# Films that contain gallium and their band gap and surface energy

This table covers band gap and surface energy for 9 films that contain gallium. The numbers come from calculations. They were run in GPAW with PBE.

\begin{tabular}{lrrrr}
\hline
crystal & crystal structure & film & band gap (eV) & surface energy (J/m²) \\
\hline
GaCuTeSe(010) & Cc & 4.2 Å & 1.5 & 0.243 \\
GaInBiAs(11-20) & R3m & 8.9 Å & 0.5 & 0.353 \\
GaIn2Sb2As(010) & Imm2 & 13.5 Å & 0.0 & 0.383 \\
Ga3In2P5(010) & Cm & 4.0 Å & 2.0 & 0.549 \\
GaAu(001) & Pnma & 9.7 Å & 0.0 & 0.774 \\
Al2Ga(001) & Immm & 13.0 Å & 0.0 & 0.903 \\
GaNi2Bi(100) & Pmn2\_1 & 6.1 Å & 0.0 & 0.928 \\
Ta2Ga3(100) & P4/m & 16.0 Å & 0.0 & 1.481 \\
Hf2Ga(101) & I4/mcm & 10.4 Å & 0.0 & 1.802 \\
\hline
\end{tabular}

Compare the band gap with the surface energy. Crystals with a larger band gap mostly have a lower surface energy. This is a tendency, not a rule. Not every pair fits. Ga3In2P5(010) has the larger band gap, 2.0 eV compared with 0.5 eV for GaInBiAs(11-20). Its surface energy, 0.549 J/m², is higher than the 0.353 J/m² of GaInBiAs(11-20). Split the table into two groups. The 3 crystals that contain indium have a mean surface energy of 0.428 J/m². The rest average 1.022 J/m².